Computed effective electron mass and minimum direct gap for a set of crystals that contain lanthanum

The entries of the following table give the effective electron mass and minimum direct gap of 7 crystals that contain lanthanum, as computed with LDA in GPAW. The crystal structures were not relaxed with the method used for the properties but, in a preceding step, with r2SCAN. The column for the mean atomic mass requires no calculation, as its values are determined by the chemical formula alone.

| crystal | structure | electron mass (mₑ) | mean atomic mass (u) | minimum direct gap (eV) |
|---|---|---|---|---|
| NaLaHfSnO6 | I-4 | 0.64 | 55.5 | 4.0 |
| LaAlO3 | cubic perovskite | 0.54 | 42.8 | 3.5 |
| LaTaO4 | Cmmm | 0.80 | 64.0 | 2.7 |
| CsLaS2 | R-3m | 0.57 | 84.0 | 2.5 |
| LaLuY2O6 | Pm | 1.14 | 58.8 | 3.9 |
| LaSc4InN6 | C2/m | 0.44 | 43.1 | 1.4 |
| KLaSn2O6 | P4/mmm | 0.21 | 51.1 | 2.0 |

The effective electron mass and the minimum direct gap broadly rise together. Where the effective electron mass is larger, the minimum direct gap is usually larger too. A counterexample is provided by LaTaO4, whose effective electron mass of 0.80 mₑ is larger than the 0.64 mₑ of NaLaHfSnO6, while its minimum direct gap of 2.7 eV is smaller than that of NaLaHfSnO6, which is 4.0 eV. Of the crystals listed, NaLaHfSnO6 has the largest minimum direct gap (4.0 eV), while the smallest minimum direct gap belongs to LaSc4InN6 (1.4 eV).